Calculated maximum zone-centre phonon frequency without LO shift and elastic constant C33, crystals that contain molybdenum

This table holds maximum zone-centre phonon frequency without LO shift and elastic constant C33 of 16 crystals that contain molybdenum. None of it is measured. I calculated everything with PET-OMat-S in UPET 0.3.1.

\begin{tabular}{lrrr}
\hline
crystal & structure & max. phonon at Γ, no LO shift (cm⁻¹) & C33 (GPa) \\
\hline
Al9CdCoMo & P-6m2 & 386.1 & 52 \\
CsFeMoP2 & I-4m2 & 347.3 & 54 \\
LiNbMoO6 & R3 & 906.2 & 167 \\
Al10CuMo & R-3 & 379.4 & 202 \\
Li2IrMoO6 & R-3 & 783.1 & 247 \\
Ta3Mo2 & I4/mmm & 219.6 & 328 \\
VMo4Si2Ge & I4/mcm & 401.8 & 336 \\
Pt4Mo & I4/m & 166.3 & 355 \\
MoSiC2 & P-4m2 & 685.0 & 358 \\
HfMo2N3 & P-3m1 & 582.8 & 374 \\
MoSiGe & I4mm & 335.8 & 377 \\
TaW6Mo & R-3m & 227.3 & 428 \\
WMoC & R3m & 611.8 & 482 \\
WMoO6 & P6/mmm & 978.2 & 502 \\
CrMo3N4 & P-6m2 & 598.5 & 745 \\
CrMoN2 & P6\_3/mmc & 611.5 & 824 \\
\hline
\end{tabular}

Of all entries, WMoO6 has the highest maximum zone-centre phonon frequency without LO shift (978.2 cm⁻¹) and Pt4Mo the lowest (166.3 cm⁻¹). In this table the elastic constant C33 does not follow the maximum zone-centre phonon frequency without LO shift in any clear way. Mean maximum zone-centre phonon frequency without LO shift: 889.2 cm⁻¹ for the 3 crystals that contain oxygen, 427.2 cm⁻¹ for the rest. Compare WMoC and CrMoN2: maximum zone-centre phonon frequency without LO shift 611.8 cm⁻¹ and 611.5 cm⁻¹, nearly equal. Elastic constant C33 482 GPa and 824 GPa, clearly apart.